For this exercise we take 12 crystals that contain nickel and tabulate their elastic constant C12, longitudinal speed of sound, elastic constant C13 and elastic constant C11. Every value was calculated with EAM, using LAMMPS 22 Jul 2025.

```json
[
  {"crystal": "CoNi2Pt2 (R3m)", "C12 (GPa)": 163.94, "longitudinal speed of sound (km/s)": 4.25, "C13 (GPa)": 140, "C11 (GPa)": 295},
  {"crystal": "Fe2Ni3Pt3 (P4mm)", "C12 (GPa)": 154.50, "longitudinal speed of sound (km/s)": 4.16, "C13 (GPa)": 175, "C11 (GPa)": 265},
  {"crystal": "Co3Ni2Pd5 (P3m1)", "C12 (GPa)": 152.35, "longitudinal speed of sound (km/s)": 4.81, "C13 (GPa)": 113, "C11 (GPa)": 259},
  {"crystal": "Co2NiPd (P-6m2)", "C12 (GPa)": 145.89, "longitudinal speed of sound (km/s)": 5.13, "C13 (GPa)": 115, "C11 (GPa)": 254},
  {"crystal": "NiCu6Pt (P-6m2)", "C12 (GPa)": 124.32, "longitudinal speed of sound (km/s)": 4.40, "C13 (GPa)": 76, "C11 (GPa)": 241},
  {"crystal": "Al2Ni5Pt (R-3m)", "C12 (GPa)": 110.50, "longitudinal speed of sound (km/s)": 4.60, "C13 (GPa)": 84, "C11 (GPa)": 230},
  {"crystal": "CoNi3Cu8Ag4 (P3m1)", "C12 (GPa)": 106.80, "longitudinal speed of sound (km/s)": 4.20, "C13 (GPa)": 88, "C11 (GPa)": 153},
  {"crystal": "CoNi2Cu2 (R3m)", "C12 (GPa)": 103.13, "longitudinal speed of sound (km/s)": 5.24, "C13 (GPa)": 77, "C11 (GPa)": 269},
  {"crystal": "FeCo2Ni3 (P4mm)", "C12 (GPa)": 66.87, "longitudinal speed of sound (km/s)": 5.42, "C13 (GPa)": 146, "C11 (GPa)": 289},
  {"crystal": "Fe6CoNi (P4/mmm)", "C12 (GPa)": 63.67, "longitudinal speed of sound (km/s)": 5.69, "C13 (GPa)": 148, "C11 (GPa)": 300},
  {"crystal": "Fe7CoNi5Pt (P4mm)", "C12 (GPa)": 60.13, "longitudinal speed of sound (km/s)": 4.61, "C13 (GPa)": 135, "C11 (GPa)": 244},
  {"crystal": "Al5Ni (P4/mmm)", "C12 (GPa)": 56.59, "longitudinal speed of sound (km/s)": 6.00, "C13 (GPa)": 65, "C11 (GPa)": 134}
]
```

The longitudinal speed of sound is highest for Al5Ni (6.00 km/s) and lowest for Fe2Ni3Pt3 (4.16 km/s). As a general tendency, where the elastic constant C12 is higher, the longitudinal speed of sound is lower. Compare Co3Ni2Pd5 with CoNi3Cu8Ag4: Co3Ni2Pd5 has the higher elastic constant C12, 152.35 GPa as against 106.80 GPa, and yet its longitudinal speed of sound (4.81 km/s) is higher than that of CoNi3Cu8Ag4 (4.20 km/s). Taking the 5 crystals that contain platinum on their own, we find a mean longitudinal speed of sound of 4.40 km/s. For the remainder the mean is 5.21 km/s.